## Table of mean nearest-neighbour distance and density for crystals of space group I-42m

I calculated the mean nearest-neighbour distance and density for 12 crystals of space group I-42m with GFN1-xTB, using tblite 0.8.0, and list the results below. The mean atomic mass column comes from the formula alone, not from the calculations.

| crystal | mean nearest-neighbour distance (Å) | density (g/cm³) | mean atomic mass (u) |
|---|---|---|---|
| SiGe5Sn2 | 2.509 | 5.1 | 78.58 |
| Al3InP4 | 2.414 | 2.9 | 39.96 |
| Al4As3P | 2.386 | 3.5 | 45.46 |
| In4SbAsP2 | 2.621 | 5.2 | 89.74 |
| Ga4As3P | 2.467 | 4.7 | 66.83 |
| In4SbP3 | 2.609 | 5.0 | 84.25 |
| Si2GeSn5 | 2.641 | 5.1 | 90.29 |
| Zr3HfS8 | 2.525 | 4.7 | 59.05 |
| In8As7P | 2.617 | 5.5 | 92.12 |
| In4As3P | 2.600 | 5.4 | 89.38 |
| Cu2HgI4 | 2.705 | 5.9 | 119.33 |
| CdCu2I4 | 2.700 | 5.3 | 106.73 |

Of all entries, Cu2HgI4 shows the largest mean nearest-neighbour distance (2.705 Å) and Al4As3P the smallest (2.386 Å). I see a general tendency for mean atomic mass and mean nearest-neighbour distance to increase together. The tendency does not hold for SiGe5Sn2 and Zr3HfS8. Although SiGe5Sn2 has the higher mean atomic mass, 78.58 u compared with 59.05 u, its mean nearest-neighbour distance of 2.509 Å is smaller than the 2.525 Å of Zr3HfS8. I find a steady increase in mean nearest-neighbour distance as one element moves down its group: Al4As3P 2.386 Å, Ga4As3P 2.467 Å, In4As3P 2.600 Å.